### A table of crystals of space group F222 and their bulk modulus, longitudinal speed of sound and Poisson's ratio

UPET was used to compute the bulk modulus, longitudinal speed of sound and Poisson's ratio of 12 crystals of space group F222 with PET-OMat-S. The table collects the results.

| crystal | bulk modulus (GPa) | longitudinal speed of sound (km/s) | Poisson's ratio |
|---|---|---|---|
| TiNbSi4 | 157 | 8.03 | 0.203 |
| ZnCdBi4 | 27 | 2.12 | 0.370 |
| HfSiGe | 124 | 5.11 | 0.223 |
| ZnCdAs4 | 37 | 3.43 | 0.273 |
| LaFePdGe2 | 84 | 4.19 | 0.300 |
| ZnCdSb4 | 30 | 2.92 | 0.278 |
| TiVGe4 | 122 | 5.82 | 0.217 |
| ZnCdP4 | 47 | 4.66 | 0.242 |
| TiWSi4 | 179 | 7.10 | 0.216 |
| VSiGe | 154 | 7.08 | 0.206 |
| TiVSi4 | 157 | 8.55 | 0.196 |
| NbMoSi2Ge2 | 169 | 6.58 | 0.241 |

As a rule, the Poisson's ratio goes down as the longitudinal speed of sound goes up. It is a tendency, not a law. Not every crystal fits. LaFePdGe2 has a higher longitudinal speed of sound than ZnCdAs4, 4.19 km/s against 3.43 km/s. Yet its Poisson's ratio is higher, 0.300 against 0.273.

Look at ZnCdP4 0.242, ZnCdAs4 0.273, ZnCdSb4 0.278, ZnCdBi4 0.370. Only one element changes, down a single group, and the Poisson's ratio goes up every time. ZnCdBi4 has the highest Poisson's ratio in the table, at 0.370. TiVSi4 has the lowest, at 0.196.